## Calculated mean nearest-neighbour distance and surface energy of films that contain titanium

For 11 films that contain titanium, we calculated the mean nearest-neighbour distance and surface energy with MACE-MPA-0 in MACE, and the results are collected in the table below.

| crystal | crystal structure | film | mean nearest-neighbour distance (Å) | surface energy (J/m²) |
|---|---|---|---|---|
| TiGeO4(100) | Pmn2_1 | 4.4 Å | 1.7849 | 1.60 |
| ZrTiO4(100) | C2/m | 12.2 Å | 1.9212 | 0.84 |
| TiNbO4(100) | Cmmm | 10.0 Å | 1.9456 | 0.64 |
| TiVCN(11-20) | R3m | 5.9 Å | 1.9696 | 2.51 |
| TiV2C2(11-20) | R-3m | 5.9 Å | 1.9878 | 2.94 |
| Hf3TiO8(001) | Immm | 10.0 Å | 1.9906 | 0.87 |
| TiO(10-10) | P-62m | 11.6 Å | 2.0017 | 1.14 |
| TiN(110) | rock salt | 10.4 Å | 2.0657 | 2.58 |
| LuTiN2(110) | P4/mmm | 4.5 Å | 2.0788 | 1.02 |
| TiMoSi4(110) | F222 | 6.1 Å | 2.4819 | 2.35 |
| TiAlAg2(110) | P4/mmm | 4.2 Å | 2.7340 | 1.10 |

At 2.94 J/m², the surface energy of TiV2C2(11-20) is the highest in the table. That of TiNbO4(100), 0.64 J/m², is the lowest. No clear relation between surface energy and mean nearest-neighbour distance is apparent in this table.